# Table of mean nearest-neighbour distance, ionisation energy and band gap for films with (0001) faces

For 8 films with (0001) faces, the mean nearest-neighbour distance, ionisation energy and band gap were calculated with r2SCAN in VASP. The results are listed in the table below.

| crystal | crystal structure | film | mean nearest-neighbour distance (Å) | ionisation energy (eV) | band gap (eV) |
|---|---|---|---|---|---|
| Na3Bi(0001) | P6_3/mmc | 14.4 Å | 3.15 | 2.868 | 0.5 |
| Sr3CrN3(0001) | P6_3/m | 5.2 Å | 2.09 | 2.279 | 0.5 |
| B6P(0001) | R-3m | 7.9 Å | 1.73 | 5.689 | 1.5 |
| In2O3(0001) | R-3c | 12.3 Å | 2.09 | 6.404 | 1.8 |
| SnO2(0001) | P3_221 | 8.3 Å | 1.95 | 7.682 | 2.3 |
| ZnSnO3(0001) | R-3 | 14.0 Å | 2.00 | 7.025 | 2.5 |
| ScInO3(0001) | R-3 | 19.1 Å | 2.07 | 6.378 | 3.5 |
| SiO2(0001) | P3_221 | 12.7 Å | 1.59 | 8.700 | 4.5 |

Averaged over the 5 crystals that contain oxygen, the band gap is 2.9 eV, compared with 0.8 eV for the rest. There is a general tendency for the ionisation energy to be higher where the band gap is larger. The tendency does not hold for ScInO3(0001) and SnO2(0001). The band gap of ScInO3(0001), 3.5 eV, is larger than that of SnO2(0001), 2.3 eV, but its ionisation energy, 6.378 eV, is lower than the 7.682 eV of SnO2(0001).